# Films with (110) faces: ionisation energy, band gap and electron affinity

The table below lists the ionisation energy, band gap and electron affinity of 11 films with (110) faces, all calculated with RPBE in VASP. The geometries entering these calculations come from an earlier relaxation with PBE.

```
crystal	crystal structure	film	ionisation energy (eV)	band gap (eV)	electron affinity (eV)
TiSiO4(110)	I4_1md	6.6 Å	7.573	2.1	5.5
ZnO(110)	zinc blende	9.8 Å	5.805	1.2	4.6
K3Ag2Cl5(110)	–	11 Å, Ag at the surface	6.912	2.4	4.5
AgCl(110)	rock salt	11.9 Å	5.615	1.2	4.4
InAs(110)	–	13 Å, As at the surface	4.785	0.6	4.2
SiO2(110)	rutile	9.0 Å	7.606	3.4	4.2
InN(110)	zinc blende	3.6 Å	5.290	1.2	4.1
In3SbAs2(110)	–	13 Å, Sb at the surface	4.446	0.3	4.1
CdTe(110)	zinc blende	9.3 Å	5.244	1.5	3.8
SiGe(110)	zinc blende	11.9 Å, H-capped	4.479	1.1	3.4
SrS(110)	rock salt	12.8 Å	4.050	2.2	1.8
```

Of the crystals listed, TiSiO4(110) has the largest electron affinity, 5.5 eV, and SrS(110) the smallest, 1.8 eV. As a rule, though not always, a crystal with a larger electron affinity also has a higher ionisation energy. The trend does not hold for ZnO(110) and SiO2(110). With 4.6 eV, ZnO(110) has the larger electron affinity (against 4.2 eV for SiO2(110)), but its ionisation energy is lower: 5.805 eV against 7.606 eV. Averaged over the 3 crystals that contain oxygen, the electron affinity is 4.8 eV. For the remaining crystals the mean is 3.8 eV.